Below are the phonon-limited resistivity at 300 K and Debye temperature of 8 crystals that contain nitrogen, all computed with PBEsol using the unnamed code.

```
crystal  structure  resistivity from phonons at 300 K (μΩ cm)  elastic Debye temperature (K)
Ti3AlN2   P6_3/mmc                                      53.88                         775.89
Ta2MoN3        P-6                                      40.88                         500.43
TaW2CN2       Amm2                                      31.18                         586.45
TiTaN2       P-3m1                                      23.21                         689.16
TaV2CN2       P3m1                                      22.48                         746.62
VMo3N4       P-3m1                                      21.26                         818.97
Ti3C2N      I4/mmm                                      13.88                         975.55
V3MoN4       P-6m2                                       9.53                         982.93
```

The phonon-limited resistivity at 300 K ranges from 9.53 μΩ cm for V3MoN4 to 53.88 μΩ cm for Ti3AlN2. A higher phonon-limited resistivity at 300 K tends to go with a lower Debye temperature. Compare Ti3AlN2 and TaW2CN2: the phonon-limited resistivity at 300 K of Ti3AlN2 is higher (53.88 μΩ cm against 31.18 μΩ cm), but its Debye temperature is higher (775.89 K against 586.45 K). The 3 crystals that contain vanadium have a mean phonon-limited resistivity at 300 K of 17.76 μΩ cm, the others one of 32.61 μΩ cm.